**Table of mean nearest-neighbour distance, formation energy and band gap for crystals of space group P4_2/mnm**

For 12 crystals of space group P4_2/mnm, mean nearest-neighbour distance, formation energy and band gap were calculated with r2SCAN using VASP and are tabulated below.

| crystal | mean nearest-neighbour distance (Å) | formation energy (eV/atom) | band gap (eV) |
|---|---|---|---|
| BeO | 1.6143 | -2.998 | 8.1 |
| K2Zn6O7 | 2.0386 | -1.625 | 1.4 |
| In3Os | 2.6756 | -0.079 | 0.6 |
| Ga3Ru | 2.4463 | -0.400 | 0.6 |
| Fe2TeO6 | 1.9423 | -1.441 | 0.5 |
| GaSb | 2.6428 | -0.147 | 0.4 |
| In3Ru | 2.6724 | -0.237 | 0.4 |
| Al3Ru | 2.4423 | -0.526 | 0.3 |
| Tl3Ru | 2.7371 | 0.164 | 0.2 |
| BiO2 | 2.2235 | -1.043 | 0.0 |
| WSe2 | 2.4998 | -0.118 | 0.0 |
| VO2 | 1.9031 | -2.667 | 0.0 |

A higher formation energy tends to go with a larger mean nearest-neighbour distance, with some exceptions. The trend does not hold for WSe2 and In3Ru. WSe2 has the higher formation energy, -0.118 eV/atom against -0.237 eV/atom, but its mean nearest-neighbour distance is smaller, 2.4998 Å against 2.6724 Å. The mean nearest-neighbour distance ranges from 1.6143 Å for BeO to 2.7371 Å for Tl3Ru.